**Calculated surface energy and mean nearest-neighbour distance of films with (111) faces**

This section collects the surface energy and mean nearest-neighbour distance of 12 films with (111) faces. Every value was obtained from MACE-MPA-0 calculations carried out in MACE 0.3.16.

| crystal | crystal structure | film | surface energy (J/m²) | mean nearest-neighbour distance (Å) |
|---|---|---|---|---|
| Cs2SnI6(111) | Fm-3m | 20.9 Å | 0.0 | 3.21 |
| Mg3Cd(111) | Cu3Au type | 5.1 Å | 0.5 | 3.15 |
| Mg2Pb(111) | antifluorite | 4.0 Å | 0.5 | 2.93 |
| Li3As(111) | Cu3Au type | 11.4 Å | 0.4 | 2.73 |
| Mg2Ge(111) | antifluorite | 7.3 Å | 0.7 | 2.73 |
| W(111) | bcc | 10.9 Å | 4.0 | 2.66 |
| Ru(111) | fcc | 10.9 Å | 2.3 | 2.64 |
| Al2Au(111) | antifluorite | 17.3 Å | 0.9 | 2.60 |
| Co3Cu(111) | Cu3Au type | 8.2 Å | 1.8 | 2.45 |
| Mg2Sc6O(111) | Fm-3m | 15.6 Å | 1.2 | 2.45 |
| Ru2P(111) | antifluorite | 12.7 Å | 1.7 | 2.39 |
| MnBe3(111) | Cu3Au type | 7.4 Å | 2.2 | 2.18 |

The surface energy ranges from 0.0 J/m² for Cs2SnI6(111) to 4.0 J/m² for W(111). On the whole, the mean nearest-neighbour distance runs against the surface energy, with crystals of higher surface energy mostly showing a smaller mean nearest-neighbour distance. The trend does not hold for every pair. For W(111) the surface energy is 4.0 J/m², higher than the 1.7 J/m² of Ru2P(111), but the mean nearest-neighbour distance of W(111) is 2.66 Å, which is larger than the 2.39 Å found for Ru2P(111). Another such case concerns Ru(111) and Mg2Sc6O(111). Of the two, Ru(111) has the higher surface energy, 2.3 J/m² as opposed to 1.2 J/m². Even so, its mean nearest-neighbour distance is larger, with 2.64 Å for Ru(111) and 2.45 Å for Mg2Sc6O(111).